Calculated values of mean nearest-neighbour distance and density follow for 16 crystals that contain palladium. Method: PBEsol. Program: the unnamed code. Mean atomic mass is taken from the formula rather than calculated.

| crystal | mean nearest-neighbour distance (Å) | mean atomic mass (u) | density (g/cm³) |
|---|---|---|---|
| Au2Pd (I4/mmm) | 2.77 | 166.8 | 17.03 |
| AuPd (P4/mmm) | 2.74 | 151.7 | 15.95 |
| PdPt (R-3m) | 2.75 | 150.8 | 16.98 |
| TaPd2 (Immm) | 2.76 | 131.3 | 14.27 |
| LuPd2Sn (Heusler) | 2.87 | 126.6 | 11.60 |
| PdTe (NiAs type) | 2.78 | 117.0 | 9.25 |
| Ag3Pd3Sn2 (Pmm2) | 2.84 | 110.0 | 10.92 |
| NiPd2Sn4 (Cm) | 2.67 | 106.6 | 9.16 |
| PdRu (WC type) | 2.69 | 103.7 | 12.39 |
| Cu3Ag6Pd3Sn4 (Cm) | 2.77 | 102.0 | 10.30 |
| Cu2Ag3PdSn2 (Pm) | 2.76 | 99.3 | 10.10 |
| FePd3 (P4/mmm) | 2.70 | 93.8 | 11.13 |
| PdGe (Pnma) | 2.48 | 89.5 | 9.39 |
| NiPdGe2 (Pmn2_1) | 2.41 | 77.6 | 8.86 |
| AlCuPd2 (I4/mmm) | 2.61 | 75.8 | 9.40 |
| Ni3PdGe4 (Cc) | 2.36 | 71.6 | 8.60 |

LuPd2Sn has the largest mean nearest-neighbour distance in the table, at 2.87 Å, and Ni3PdGe4 the smallest, at 2.36 Å. A higher mean atomic mass tends to go with a larger mean nearest-neighbour distance, though not in every case. One exception: AuPd has a higher mean atomic mass than Ag3Pd3Sn2, 151.7 u against 110.0 u, but a smaller mean nearest-neighbour distance, 2.74 Å against 2.84 Å.